The following values of minimum direct gap and mean nearest-neighbour distance were calculated for 15 crystals of space group Cm with PBE, using VASP 6.6.1.

| crystal | minimum direct gap (eV) | mean nearest-neighbour distance (Å) |
|---|---|---|
| Al2B3N5 | 3.03 | 1.563 |
| Zn4B3SbO10 | 2.99 | 1.584 |
| Ba3Ti2SnO9 | 2.60 | 2.147 |
| Mg3ZnO4 | 2.52 | 1.988 |
| Zn5CdS6 | 1.77 | 2.370 |
| TaVO5 | 1.75 | 1.796 |
| Mg3Zn5O8 | 1.67 | 1.967 |
| Al6SbAs4P | 1.40 | 2.461 |
| Al6SbAs3P2 | 1.31 | 2.443 |
| Al4SbAs3 | 0.96 | 2.504 |
| Zn5Te3Se2 | 0.86 | 2.545 |
| YSc4B2N7 | 0.84 | 1.873 |
| Al5GaSb6 | 0.82 | 2.696 |
| Ge2As2Te3S2 | 0.34 | 2.520 |
| Ga2In3As2P3 | 0.16 | 2.511 |

At 2.696 Å, the mean nearest-neighbour distance of Al5GaSb6 is the largest in the set. That of Al2B3N5, 1.563 Å, is the smallest. Crystals with a larger mean nearest-neighbour distance tend to have a smaller minimum direct gap. The tendency does not hold for Zn5CdS6 and YSc4B2N7. Although Zn5CdS6 has the larger mean nearest-neighbour distance, 2.370 Å compared with 1.873 Å, its minimum direct gap of 1.77 eV is larger than the 0.84 eV of YSc4B2N7. Ba3Ti2SnO9 and TaVO5 form a further exception: Ba3Ti2SnO9 has the larger mean nearest-neighbour distance (2.147 Å against 1.796 Å), yet its minimum direct gap is larger than that of TaVO5 (2.60 eV against 1.75 eV).